### Density and mean nearest-neighbour distance of crystals that contain germanium

I calculated the density and mean nearest-neighbour distance of 10 crystals that contain germanium with PET-OMAD-S, using UPET 0.3.1, and collected the results in the table below. Note on the mean atomic mass: it is derived from the formula, not from the calculations.

```json
[
  {"crystal": "Si7GeC2", "structure": "Cm", "mean atomic mass (u)": 29.3, "density (g/cm³)": 3.1, "mean nearest-neighbour distance (Å)": 2.0112},
  {"crystal": "SiGe5P8", "structure": "Pm", "mean atomic mass (u)": 45.6, "density (g/cm³)": 3.4, "mean nearest-neighbour distance (Å)": 2.3143},
  {"crystal": "Si4GeC3", "structure": "Cm", "mean atomic mass (u)": 27.6, "density (g/cm³)": 3.7, "mean nearest-neighbour distance (Å)": 1.9454},
  {"crystal": "GeC3", "structure": "P-4m2", "mean atomic mass (u)": 27.2, "density (g/cm³)": 5.3, "mean nearest-neighbour distance (Å)": 1.7170},
  {"crystal": "Zr3Ge4Sn2C", "structure": "Imm2", "mean atomic mass (u)": 81.4, "density (g/cm³)": 5.4, "mean nearest-neighbour distance (Å)": 2.4920},
  {"crystal": "SrAgGe3", "structure": "I4mm", "mean atomic mass (u)": 82.7, "density (g/cm³)": 6.4, "mean nearest-neighbour distance (Å)": 2.7408},
  {"crystal": "GeSn", "structure": "Fmmm", "mean atomic mass (u)": 95.7, "density (g/cm³)": 7.0, "mean nearest-neighbour distance (Å)": 2.6814},
  {"crystal": "CoGe", "structure": "C2/m", "mean atomic mass (u)": 65.8, "density (g/cm³)": 8.6, "mean nearest-neighbour distance (Å)": 2.3643},
  {"crystal": "Hf2SiGe3", "structure": "C2", "mean atomic mass (u)": 100.5, "density (g/cm³)": 9.9, "mean nearest-neighbour distance (Å)": 2.6920},
  {"crystal": "NiPdGe", "structure": "P4/nmm", "mean atomic mass (u)": 79.2, "density (g/cm³)": 9.9, "mean nearest-neighbour distance (Å)": 2.3894}
]
```

As a rule, the mean nearest-neighbour distance is larger where the mean atomic mass is higher, though not in every case. Against this tendency, the mean nearest-neighbour distance of GeSn (2.6814 Å) is smaller than that of SrAgGe3 (2.7408 Å), although GeSn has a higher mean atomic mass (95.7 u against 82.7 u). The mean nearest-neighbour distance ranges from 1.7170 Å for GeC3 up to 2.7408 Å for SrAgGe3.